**Crystals that contain mercury: Fermi velocity, elastic constant C12 and elastic constant C44**

The table lists the Fermi velocity, elastic constant C12 and elastic constant C44 of 6 crystals that contain mercury. The values were calculated with r2SCAN in GPAW 26.7.0.

| crystal | structure | mean Fermi velocity (×10⁵ m/s) | C12 (GPa) | C44 (GPa) |
|---|---|---|---|---|
| CdHgS2 | P4/mmm | 4.7 | 56.76 | 30.2 |
| LiHg | CsCl type | 12.4 | 29.92 | 29.1 |
| HgS | rock salt | 5.0 | 71.04 | 25.8 |
| HgCdTe2 | P4/mmm | 6.2 | 40.95 | 18.0 |
| BaHg | CsCl type | 6.6 | 18.40 | 16.4 |
| NaHg | CsCl type | 10.8 | 21.09 | 15.7 |

Crystals with a higher Fermi velocity mostly have a lower elastic constant C12. Compare LiHg and BaHg. The Fermi velocity is 12.4 ×10⁵ m/s for LiHg and 6.6 ×10⁵ m/s for BaHg. The elastic constant C12 is 29.92 GPa for LiHg and 18.40 GPa for BaHg. So LiHg has the higher Fermi velocity but the higher elastic constant C12. The Fermi velocity of LiHg is 12.4 ×10⁵ m/s. This is the highest value in the table. The Fermi velocity of CdHgS2 is the lowest, at 4.7 ×10⁵ m/s.